**Computed electron affinity and ionisation energy of sheets that contain selenium**

The table lists the electron affinity and ionisation energy of 9 sheets that contain selenium, calculated with HSE06 in VASP 6.6.1. A prior PBE+D3(BJ) relaxation fixes the structures used here.

<table>
<tr><th>crystal</th><th>form</th><th>electron affinity (eV)</th><th>ionisation energy (eV)</th></tr>
<tr><td>Sb2Se3</td><td>4 layers</td><td>4.1</td><td>5.36</td></tr>
<tr><td>NbSe2Br2</td><td>2 layers</td><td>3.9</td><td>5.76</td></tr>
<tr><td>Ga2TeSe</td><td>2 layers</td><td>4.0</td><td>5.80</td></tr>
<tr><td>InSe</td><td>3 layers</td><td>4.4</td><td>5.86</td></tr>
<tr><td>GaInSe2</td><td>2 layers</td><td>4.0</td><td>5.93</td></tr>
<tr><td>Bi2Se2S</td><td>2 layers</td><td>5.0</td><td>5.93</td></tr>
<tr><td>BiSbSe3</td><td>single layer</td><td>4.7</td><td>6.11</td></tr>
<tr><td>MoSeS</td><td>2 layers</td><td>4.4</td><td>6.21</td></tr>
<tr><td>GeSn2Se6</td><td>single layer</td><td>5.2</td><td>6.34</td></tr>
</table>

Crystals with a larger electron affinity mostly have a higher ionisation energy as well. The trend fails for Bi2Se2S against MoSeS: Bi2Se2S leads in electron affinity (5.0 eV against 4.4 eV), but its ionisation energy is lower (5.93 eV against 6.21 eV). GeSn2Se6 tops the table in ionisation energy with 6.34 eV. Sb2Se3 sits at the bottom with 5.36 eV.